## Calculated band gap, volume per atom and density of crystals of space group I-4m2

The table below lists the calculated band gap, volume per atom and density of 9 crystals of space group I-4m2, obtained with PBE+D3 in CP2K 2026.2. The mean atomic mass in the table requires no calculation, since it follows from the formula.

| crystal | band gap (eV) | volume per atom (Å³) | mean atomic mass (u) | density (g/cm³) |
|---|---|---|---|---|
| CdHg2Te3 | 0.00 | 35.44 | 149 | 7.000 |
| GaIn2Sb3 | 0.00 | 33.79 | 111 | 5.444 |
| Ga4InSb5 | 0.00 | 30.97 | 100 | 5.374 |
| MgZn2Te3 | 1.47 | 30.48 | 90 | 4.884 |
| AlIn4As5 | 0.00 | 27.91 | 86 | 5.122 |
| MgCd2Se3 | 1.11 | 28.15 | 81 | 4.779 |
| Al3SbAs2 | 1.14 | 25.26 | 59 | 3.863 |
| Ca4SbBr2N | 1.54 | 26.68 | 57 | 3.547 |
| Al3SbP2 | 1.09 | 23.35 | 44 | 3.137 |

A close match in band gap does not guarantee a similar density. For MgCd2Se3 and Al3SbP2, the band gap is 1.11 eV and 1.09 eV, while the density is 4.779 g/cm³ and 3.137 g/cm³. In this set the band gap and the density pull in opposite directions: where the band gap is larger, the density is mostly lower. Not every crystal follows this pattern. Compare MgZn2Te3 and Al3SbP2, whose band gap values are 1.47 eV and 1.09 eV, respectively. Although the band gap of MgZn2Te3 is larger, its density (4.884 g/cm³) is higher than that of Al3SbP2 (3.137 g/cm³). Splitting the table helps here: the 3 crystals that contain indium average 0.00 eV in band gap, the remaining ones 1.06 eV.

As a rule, PBE+D3 gives band gaps that are smaller than the measured values.